## Values of density and density of states near the Fermi level calculated for crystals of space group Pm

Below are the density and density of states near the Fermi level of 10 crystals of space group Pm, obtained from PBE calculations in VASP.

| crystal | density (g/cm³) | DOS within 0.2 eV of the Fermi level (states/eV per atom) |
|---|---|---|
| CoNiPd2Si2Ge2 | 7.70 | 0.314 |
| AgB3P3 | 3.27 | 0.179 |
| TaNiIr2Si4 | 10.71 | 0.426 |
| ZrTi3Si2Ge2 | 5.55 | 0.440 |
| Zn2PbAs | 7.78 | 0.443 |
| Ti3NbB4 | 5.34 | 0.468 |
| NiAg2PtSi4 | 7.19 | 0.311 |
| AlBPN | 2.90 | 0.108 |
| ZrNb3Si4 | 6.24 | 0.561 |
| PdPtSiGe | 10.45 | 0.263 |

TaNiIr2Si4 has the highest density in the table, at 10.71 g/cm³, and AlBPN the lowest, at 2.90 g/cm³. Knowing the density of states near the Fermi level of a crystal in this set says little about its density. Splitting the table into the 3 crystals that contain boron and the rest gives a mean density of 3.84 g/cm³ for the first group and 7.95 g/cm³ for the second.